**Crystals of space group P-42_1m that contain oxygen, calculated lattice parameter a and minimum optical phonon frequency**

Table lists 13 crystals of space group P-42_1m that contain oxygen with lattice parameter a and minimum optical phonon frequency, calculated with PBEsol in VASP.

| crystal | a (Å) | min. optical phonon at Γ (cm⁻¹) |
|---|---|---|
| MgAs2O6 | 4.49 | 93.5 |
| VGaO4 | 4.58 | -190.7 |
| MgSb2O6 | 4.71 | 98.7 |
| GeSnO4 | 4.60 | 118.8 |
| HfGeO4 | 4.61 | 91.2 |
| ZrHfO4 | 4.83 | 91.8 |
| MgTaNbO6 | 4.73 | -45.8 |
| HfSnO4 | 4.79 | 97.0 |
| ZrGeO4 | 4.63 | 74.8 |
| HfSiO4 | 4.49 | 86.8 |
| TiGeO4 | 4.50 | 61.6 |
| VAlO4 | 4.53 | -299.4 |
| SiGeO4 | 4.32 | 185.5 |

SiGeO4 has the highest minimum optical phonon frequency in the table, 185.5 cm⁻¹. VAlO4 has the lowest, -299.4 cm⁻¹. Lattice parameter a versus minimum optical phonon frequency: no discernible pattern. Group series TiGeO4 61.6 cm⁻¹, ZrGeO4 74.8 cm⁻¹, HfGeO4 91.2 cm⁻¹: minimum optical phonon frequency goes up at each step. Where the phonon table shows a negative frequency, the frequency is imaginary, and the structure is not stable in the form listed.